Point defects in crystals that contain indium compared by change in volume per atom and distance to the site's neighbours

Below are 12 point defects in crystals that contain indium with their change in volume per atom and distance to the site's neighbours. The values come from PET-MAD-S 1.6+D3(BJ) calculations in UPET 0.3.1.

```
crystal     crystal structure                      defect  change in volume (%)  mean distance to neighbours (Å)
In2O3                    Pbcn                    12.5% Ga                 -3.24                            2.040
InAgSe2                 I-42d  Zn-doped, cell of 32 atoms                 -1.85                            2.429
InTe                      R3m  As-doped, cell of 28 atoms                 -1.60                            2.619
Sc3Zn2InO8                 Cm  Ti-doped, cell of 28 atoms                 -1.39                            1.900
In6As5N                  P31m  Ga-doped, cell of 36 atoms                 -1.35                            1.971
Ga3InAs4                 P3m1   P-doped, cell of 48 atoms                 -0.49                            2.403
AlInAs2                   R3m  Zn-doped, cell of 32 atoms                 -0.46                            2.472
Y2ScInN4                  R3m                     6.25% O                  0.05                            2.403
In6AsP5                    Cm   S-doped, cell of 24 atoms                  0.37                            2.644
AlIn5As6                   Cm                    4.17% Sn                  1.03                            2.705
Al3In2As5                 R3m                    16.7% Ge                  1.08                            2.481
In5SbAs4                   Cm                      20% Pb                  4.06                            2.763
```

Where the distance to the site's neighbours is larger, the change in volume per atom is mostly larger too. As-doped InTe and Y2ScInN4 with 6.25% O go against this: As-doped InTe has the larger distance to the site's neighbours (2.619 Å against 2.403 Å), yet its change in volume per atom is smaller (-1.60 % against 0.05 %). At 2.763 Å, the distance to the site's neighbours of In5SbAs4 with 20% Pb is the largest in the table. That of Ti-doped Sc3Zn2InO8, 1.900 Å, is the smallest.